### Calculated transverse speed of sound, maximum zone-centre phonon frequency without LO shift and longitudinal speed of sound for crystals that contain palladium

Below you'll find the transverse speed of sound, maximum zone-centre phonon frequency without LO shift and longitudinal speed of sound of 9 crystals that contain palladium. Everything was calculated in SIESTA at the PBEsol level.

```json
[
  {"crystal": "Na2PdAs2", "structure": "Cmcm", "transverse speed of sound (km/s)": 1.65, "max. phonon at Γ, no LO shift (cm⁻¹)": 285, "longitudinal speed of sound (km/s)": 3.181},
  {"crystal": "Li2AlPd", "structure": "F-43m", "transverse speed of sound (km/s)": 2.74, "max. phonon at Γ, no LO shift (cm⁻¹)": 448, "longitudinal speed of sound (km/s)": 5.106},
  {"crystal": "LiCuPd", "structure": "Imma", "transverse speed of sound (km/s)": 2.71, "max. phonon at Γ, no LO shift (cm⁻¹)": 351, "longitudinal speed of sound (km/s)": 5.003},
  {"crystal": "K2PdF4", "structure": "P4/mmm", "transverse speed of sound (km/s)": 1.90, "max. phonon at Γ, no LO shift (cm⁻¹)": 535, "longitudinal speed of sound (km/s)": 3.377},
  {"crystal": "CuPd3", "structure": "Pmmm", "transverse speed of sound (km/s)": 2.20, "max. phonon at Γ, no LO shift (cm⁻¹)": 235, "longitudinal speed of sound (km/s)": 4.860},
  {"crystal": "CdPdO2", "structure": "Pmna", "transverse speed of sound (km/s)": 1.57, "max. phonon at Γ, no LO shift (cm⁻¹)": 597, "longitudinal speed of sound (km/s)": 4.698},
  {"crystal": "In2Pd", "structure": "antifluorite", "transverse speed of sound (km/s)": 1.79, "max. phonon at Γ, no LO shift (cm⁻¹)": 156, "longitudinal speed of sound (km/s)": 3.857},
  {"crystal": "K2PdF6", "structure": "Fm-3m", "transverse speed of sound (km/s)": 1.73, "max. phonon at Γ, no LO shift (cm⁻¹)": 611, "longitudinal speed of sound (km/s)": 3.127},
  {"crystal": "Au3Pd", "structure": "Cu3Au type", "transverse speed of sound (km/s)": 1.32, "max. phonon at Γ, no LO shift (cm⁻¹)": 178, "longitudinal speed of sound (km/s)": 3.564}
]
```

As far as this table goes, maximum zone-centre phonon frequency without LO shift and longitudinal speed of sound look unrelated.